# Table of formation energy and mean nearest-neighbour distance for crystals that contain hafnium

The table lists the formation energy and mean nearest-neighbour distance of 12 crystals that contain hafnium, calculated with PBEsol in VASP 6.6.1. Keep in mind that some of these crystals exist only on paper. Whether each of them can be made is not something these calculations tell us.

\begin{tabular}{lrrr}
\hline
crystal & structure & formation energy (eV/atom) & mean nearest-neighbour distance (Å) \\
\hline
HfTi2TaO8 & Cmmm & -3.1649 & 1.991 \\
Sr3HfNb2O9 & P4/mmm & -3.1343 & 2.182 \\
Li2HfMoO6 & R3 & -2.5888 & 1.941 \\
Hf3VO8 & Immm & -3.2735 & 1.988 \\
SrHfCu8Ge2 & Cmmm & -0.1268 & 2.536 \\
HfTi2NbSi4 & Pmmm & -0.5346 & 2.611 \\
HfGe3Sn2S9 & Cmmm & -0.1457 & 2.500 \\
Hf4CN3 & C2/m & -1.7863 & 2.249 \\
Hf2CN & Fd-3m & -1.5663 & 2.272 \\
Zr2HfCN2 & Imm2 & -1.6821 & 2.274 \\
HfCrAs4 & Cm & -0.4129 & 2.554 \\
HfTiSn2O8 & P-1 & -2.5397 & 2.003 \\
\hline
\end{tabular}

In most cases, a crystal with a higher formation energy also has a larger mean nearest-neighbour distance. Compare Li2HfMoO6 with HfTi2TaO8. The formation energy of Li2HfMoO6 is higher (-2.5888 eV/atom against -3.1649 eV/atom), while its mean nearest-neighbour distance is smaller (1.941 Å against 1.991 Å). The mean nearest-neighbour distance ranges from 1.941 Å for Li2HfMoO6 to 2.611 Å for HfTi2NbSi4.